### Table of Poisson's ratio and Debye temperature for elemental crystals

The table lists the Poisson's ratio and Debye temperature of 10 elemental crystals, calculated with PBE in GPAW 26.7.0.

\begin{tabular}{lrr}
\hline
crystal & Poisson's ratio & elastic Debye temperature (K) \\
\hline
Si (R-3) & 0.1871 & 620 \\
Ir (fcc) & 0.2352 & 431 \\
Fe (I4/mmm) & 0.2426 & 557 \\
Hf (P6/mmm) & 0.2627 & 253 \\
Hf (hcp) & 0.2819 & 241 \\
Cu (hcp) & 0.3431 & 342 \\
Ti (fcc) & 0.3482 & 367 \\
Te (Pmma) & 0.3743 & 123 \\
Pd (hcp) & 0.4037 & 235 \\
Tl (hcp) & 0.4089 & 75 \\
\hline
\end{tabular}

The Debye temperature is highest for Si, at 620 K, and lowest for Tl, at 75 K. Compared pair by pair, the crystal whose Debye temperature is higher usually has the lower Poisson's ratio. The tendency does not hold for Ti and Hf (P6/mmm). Although Ti has a higher Debye temperature (367 K against 253 K), its Poisson's ratio of 0.3482 is higher than the 0.2627 of Hf (P6/mmm).